Computed formation energy, band gap and volume per atom for crystals of three elements

The table collects PBE+D3(BJ) results from Quantum ESPRESSO 7.5 for the formation energy, band gap and volume per atom of 9 crystals of three elements.

| crystal | structure | formation energy (eV/atom) | band gap (eV) | volume per atom (Å³) |
|---|---|---|---|---|
| CdHgI4 | C2/m | −0.691 | 1.07 | 35.95 |
| BiSb3Te6 | R3m | −0.152 | 0.00 | 31.94 |
| Hg2PBr | R3m | −0.117 | 0.00 | 29.75 |
| Cd2PCl | P3m1 | −0.340 | 0.00 | 27.68 |
| CdGeP2 | R3m | 0.067 | 0.00 | 22.80 |
| Hg6AsP | P-6m2 | 0.317 | 0.00 | 22.30 |
| NaHS | P4/nmm | −0.760 | 3.15 | 17.86 |
| CdSn5O6 | Cm | −1.232 | 0.42 | 17.36 |
| B5Sb3N8 | P3m1 | 0.144 | 0.00 | 11.81 |

CdHgI4 has the largest volume per atom in the table (35.95 Å³), and B5Sb3N8 has the smallest volume per atom (11.81 Å³). We find no clear connection between the volume per atom and the formation energy of these crystals. For the 3 crystals that contain mercury, we find a mean volume per atom of 29.33 Å³. The remaining crystals average 21.57 Å³.